# Table of band gaps for crystals that contain oxygen

The values of band gaps in this table are calculated, not measured. They come from SCAN runs in GPAW 26.7.0 for 14 crystals that contain oxygen. The geometries used here come from an earlier relaxation with PBEsol. Unlike the other columns, the mean atomic mass follows directly from the formula.

| crystal | structure | mean atomic mass (u) | band gap (eV) |
|---|---|---|---|
| SiO2 | Ima2 | 20 | 6.367 |
| SiO2 | P6_222 | 20 | 6.186 |
| SiO2 | P3_221 | 20 | 6.455 |
| SiO2 | P6_322 | 20 | 6.102 |
| TiO2 | P4_2/nmc | 27 | 2.951 |
| Si2GeSnO8 | P2 | 31 | 3.551 |
| AlGaCu2O4 | P-3m1 | 36 | 1.634 |
| MgTi2PbO6 | I4mm | 42 | 2.487 |
| Sr2TiPbO6 | P4/mmm | 53 | 0.662 |
| NaLiBi2O6 | R3 | 54 | 0.905 |
| BaGe2PbO6 | P4/mmm | 59 | 0.000 |
| Hf3GeO8 | P-4m2 | 61 | 1.535 |
| RbBiO3 | cubic perovskite | 68 | 0.000 |
| IrO2 | rutile | 75 | 0.000 |

Averaged over the 5 crystals that contain silicon, the band gap is 5.732 eV. Averaged over all others, it is 1.130 eV. Sorting by mean atomic mass roughly sorts by band gap in the opposite direction. The match is not exact. Hf3GeO8 has a higher mean atomic mass than Sr2TiPbO6, at 61 u against 53 u. Yet its band gap is larger, at 1.535 eV against 0.662 eV.

The calculations say nothing about whether these crystals can be made. Some have only been computed.